Elastic constant C12, elastic constant C11, volume per atom and transverse speed of sound of crystals of space group P4/mmm that contain tungsten

This table covers elastic constant C12, elastic constant C11, volume per atom and transverse speed of sound for 18 crystals of space group P4/mmm that contain tungsten. The numbers come from calculations. They were run in UPET 0.3.1 with PET-OMat-S.

| crystal | C12 (GPa) | C11 (GPa) | volume per atom (Å³) | transverse speed of sound (km/s) |
|---|---|---|---|---|
| TaWC2 | 287 | 547 | 10.865 | 3.35 |
| TiCo6W | 60 | 411 | 11.484 | 3.42 |
| Co6WMo | 192 | 360 | 11.527 | 3.30 |
| TaCo6W | 178 | 347 | 11.807 | 3.19 |
| NbCo6W | 169 | 333 | 11.838 | 3.33 |
| TiNi2W | 133 | 315 | 13.314 | 2.54 |
| Ru3WSi2 | 124 | 484 | 13.365 | 3.33 |
| NiW | 145 | 414 | 13.369 | 2.44 |
| CoCuW2 | 104 | 438 | 13.614 | 2.32 |
| TaRu6W | 216 | 394 | 14.583 | 3.13 |
| TiRh2W | 108 | 416 | 14.913 | 2.59 |
| RuW | 135 | 494 | 15.024 | 2.81 |
| Ti2CuW | 142 | 203 | 15.432 | 2.20 |
| WMo3 | 201 | 416 | 15.883 | 3.14 |
| Ti2AlW | 123 | 220 | 16.292 | 3.00 |
| TaW2Mo | 215 | 383 | 16.515 | 2.45 |
| Nb5WMo4 | 153 | 336 | 16.968 | 2.36 |
| Ta2PtW | 155 | 339 | 16.973 | 2.07 |

Compare the volume per atom with the transverse speed of sound. Crystals with a larger volume per atom mostly have a lower transverse speed of sound. This is a tendency, not a rule. Not every pair fits. WMo3 has the larger volume per atom, 15.883 Å³ compared with 13.369 Å³ for NiW. Its transverse speed of sound, 3.14 km/s, is higher than the 2.44 km/s of NiW.